I ran PBE calculations in CP2K for 8 films that contain oxygen, and the table below gives the density of states near the Fermi level, maximum atomic spin moment and work function that came out of them. The geometries come from an earlier relaxation with PBEsol, not from these calculations.

| crystal | crystal structure | film | DOS within 0.2 eV of the Fermi level (states/eV per atom) | max. spin moment of an atom (μB) | work function (eV) |
|---|---|---|---|---|---|
| TiOF(0001) | R-3m | 5.8 Å | 0.69 | 1.097 | 4.2 |
| TiRuO4(100) | Cmmm | 6.5 Å | 0.68 | 0.000 | 5.8 |
| VO2(001) | P4_2/mnm | 5.6 Å | 0.45 | 1.260 | 4.9 |
| CrO2(100) | – | 9 Å, O at the surface | 0.37 | 2.466 | 6.1 |
| SrFeCuO3(010) | Amm2 | 3.9 Å | 0.31 | 3.287 | 3.9 |
| Ti3SO5(110) | – | 10 Å, S at the surface | 0.15 | 0.315 | 5.7 |
| TaCrO4(010) | Cmmm | 9.8 Å | 0.14 | 3.027 | 5.4 |
| Mg5Mn2Zn3O10(001) | – | 11 Å, Mn at the surface | 0.04 | 4.788 | 1.8 |

The maximum atomic spin moment and the density of states near the Fermi level broadly run against each other here, so that a larger maximum atomic spin moment usually comes with a lower density of states near the Fermi level. Not every pair fits, though. VO2(001) has a maximum atomic spin moment of 1.260 μB and Ti3SO5(110) one of 0.315 μB, so VO2(001) is the one with the larger maximum atomic spin moment, and still its density of states near the Fermi level of 0.45 states/eV per atom is higher than the 0.15 states/eV per atom of Ti3SO5(110).

The largest maximum atomic spin moment belongs to Mg5Mn2Zn3O10(001) and the smallest maximum atomic spin moment belongs to TiRuO4(100), with values of 4.788 μB and 0.000 μB. The mean maximum atomic spin moment is 0.471 μB for the 3 crystals that contain titanium and 2.966 μB for all the others.